Here we look at 12 point defects in crystals that contain bismuth. For each of them the table gives the distance to the site's neighbours and change in volume per atom, calculated with PBE+D3(BJ) in Quantum ESPRESSO.

| crystal | crystal structure | defect | mean distance to neighbours (Å) | change in volume (%) |
|---|---|---|---|---|
| Bi2Se3 | R-3m | 8.33% Cl | 3.114 | 1.090 |
| Bi2TeI | R-3m | 25% Br | 2.964 | 0.391 |
| BiSbTe2Se | R3m | Pb-doped, cell of 35 atoms | 3.100 | 0.309 |
| Bi4Se3 | R-3m | Pb-doped, cell of 28 atoms | 3.044 | 0.097 |
| Ca3BiN | Pm-3m | 25% Sn | 3.400 | −0.101 |
| Bi2Te3 | R-3m | 7.14% Pb | 3.194 | −0.180 |
| BiTe | P-3m1 | Sn-doped, cell of 36 atoms | 2.992 | −0.461 |
| BiSbTe2S | R3m | 25% Pb | 2.847 | −0.490 |
| BiI | C2/m | Br-doped, cell of 24 atoms | 2.943 | −0.739 |
| BiSBr | Pnma | Ge-doped, cell of 24 atoms | 2.640 | −0.788 |
| Bi4Te3 | R-3m | 16.7% P | 2.940 | −5.151 |
| BiSbTe3 | R-3m | 16.7% P | 2.735 | −7.738 |

Among the crystals in the table, Bi2Se3 with 8.33% Cl has the largest change in volume per atom (1.090 %), and BiSbTe3 with 16.7% P has the smallest change in volume per atom (−7.738 %). There is a tendency in the table for the change in volume per atom to be larger where the distance to the site's neighbours is larger.

We should not read too much into this tendency. For Bi2Te3 with 7.14% Pb the distance to the site's neighbours is 3.194 Å and for Bi2TeI with 25% Br it is 2.964 Å, so Bi2Te3 with 7.14% Pb has the larger distance to the site's neighbours. Its change in volume per atom, however, is smaller, at −0.180 % against 0.391 %. The tendency does not hold for Ca3BiN with 25% Sn and Bi2Se3 with 8.33% Cl either. Of the two, Ca3BiN with 25% Sn has the larger distance to the site's neighbours, 3.400 Å against 3.114 Å for Bi2Se3 with 8.33% Cl, while its change in volume per atom, −0.101 %, is smaller than the 1.090 % found for Bi2Se3 with 8.33% Cl.